# Calculated electron affinity and ionisation energy of single layers

The table below lists 10 single layers with their electron affinity and ionisation energy, all calculated with PW91 in Quantum ESPRESSO. For the structures, we relied on a prior relaxation with PBE.

```
crystal      electron affinity (eV)  ionisation energy (eV)
SnPbF8                        7.903                    10.4
TiSnF8                        6.874                    10.8
Hf2TiSe2S4                    5.443                     5.8
AlCuI4                        4.282                     4.9
HfTiSe4                       5.416                     5.6
ZrTeSe                        4.879                     4.9
Sn2BrN                        4.791                     5.5
HfSnS4                        6.317                     6.7
ZrSnS4                        6.353                     6.6
ScInBiSbTe6                   4.992                     5.2
```

Looking at the electron affinity, SnPbF8 comes out on top with 7.903 eV, and AlCuI4 comes last with 4.282 eV. On the whole, the electron affinity goes up with the ionisation energy: where the ionisation energy is higher, the electron affinity is mostly larger too. The trend does not hold for TiSnF8 and SnPbF8. The ionisation energy is 10.8 eV for TiSnF8 and 10.4 eV for SnPbF8, while the electron affinity is 6.874 eV for TiSnF8, which is smaller than the 7.903 eV of SnPbF8. If we take only the 5 crystals that contain tin, the mean electron affinity is 6.448 eV. For the rest it is 5.002 eV.